## Crystals of space group Fm-3m: volume per atom, density and band gap

Calculated values of volume per atom, density and band gap are reported here for 10 crystals of space group Fm-3m. All calculations used rev-vdW-DF2 as implemented in CP2K.

```
crystal     volume per atom (Å³)  density (g/cm³)  band gap (eV)
Y6GaInC2                    23.2              5.3           0.00
Cs2InCuCl6                  27.0              4.0           0.00
Y6AlGaC2                    23.0              4.7           0.00
Cs2InAuBr6                  33.9              5.2           0.00
Ta3Mo                       17.3             15.3           0.00
BaSrTi2O6                   12.6              5.5           1.72
LuYAl2O6                    10.0              6.9           2.92
Ba2NbInO6                   14.7              6.5           3.50
Sr2TaGaO6                   12.5              6.9           4.08
Tl2SiF6                     17.2              5.9           4.82
```

Where the volume per atom is larger, the density is usually lower. The tendency does not hold for Ta3Mo compared with BaSrTi2O6. With volume per atom values of 17.3 Å³ and 12.6 Å³, their densities are 15.3 g/cm³ and 5.5 g/cm³, so the density of Ta3Mo is higher. Comparing Ta3Mo and BaSrTi2O6: Ta3Mo has the larger volume per atom but also the heavier atoms on average (159.7 u against 41.7 u). Since density is mean atomic mass divided by volume per atom, the mass difference decides, and Ta3Mo is denser. Ta3Mo and Tl2SiF6 have nearly the same volume per atom (17.3 Å³ and 17.2 Å³) but clearly different densities (15.3 g/cm³ and 5.9 g/cm³). The highest density in the table belongs to Ta3Mo (15.3 g/cm³), the lowest to Cs2InCuCl6 (4.0 g/cm³).